## Crystals of space group R32 and their minimum optical phonon frequency, longitudinal speed of sound, density and volume per atom

The calculations cover 12 crystals of space group R32. They were run with MACE-MPA-0 in MACE. The table collects the resulting minimum optical phonon frequency, longitudinal speed of sound, density and volume per atom.

```
crystal    min. optical phonon at Γ (cm⁻¹)  longitudinal speed of sound (km/s)  density (g/cm³)  volume per atom (Å³)
ScCrO3                                 192                               8.463             4.32                  11.1
IrRu5                                  140                               6.993            13.82                  14.0
ScFeO3                                 129                               7.797             4.34                  11.4
YGaO3                                  121                               6.553             5.50                  12.5
CrFeO3                                  98                               6.291             4.93                  10.5
CrMo2N3                                 83                               8.248             8.40                   9.4
GaInS3                                  58                               4.900             4.51                  20.7
AlInSe3                                 47                               4.027             5.32                  23.6
Ta2InCuO6                               19                               4.553             8.36                  12.6
LiAgBi2O6                             −103                               4.235             7.68                  13.6
LiCuOs2O6                             −198                               5.640             8.86                  10.3
LiCuPt2O6                             −213                               5.036             8.78                  10.5
```

A higher longitudinal speed of sound usually means a higher minimum optical phonon frequency in this table. The link is a tendency, not an exact one. Compare LiCuPt2O6 with AlInSe3. The longitudinal speed of sound of LiCuPt2O6 is higher, 5.036 km/s against 4.027 km/s. But the minimum optical phonon frequency of LiCuPt2O6 is lower, −213 cm⁻¹ against 47 cm⁻¹. CrMo2N3 and IrRu5 give another counterexample. Here CrMo2N3 has a higher longitudinal speed of sound than IrRu5, at 8.248 km/s versus 6.993 km/s. But the minimum optical phonon frequency of CrMo2N3 is lower, at 83 cm⁻¹ versus 140 cm⁻¹. The longitudinal speed of sound is highest for ScCrO3 (8.463 km/s). It is lowest for AlInSe3 (4.027 km/s). The 3 crystals that contain chromium have a mean longitudinal speed of sound of 7.667 km/s. The others have a mean of 5.526 km/s. Negative values in the phonon table are not physical frequencies. They represent imaginary frequencies. An imaginary frequency tells us that the structure cannot remain stable as it is. Not every crystal in this list is known to be makeable. Calculations of this kind do not settle that. A few exist only on paper.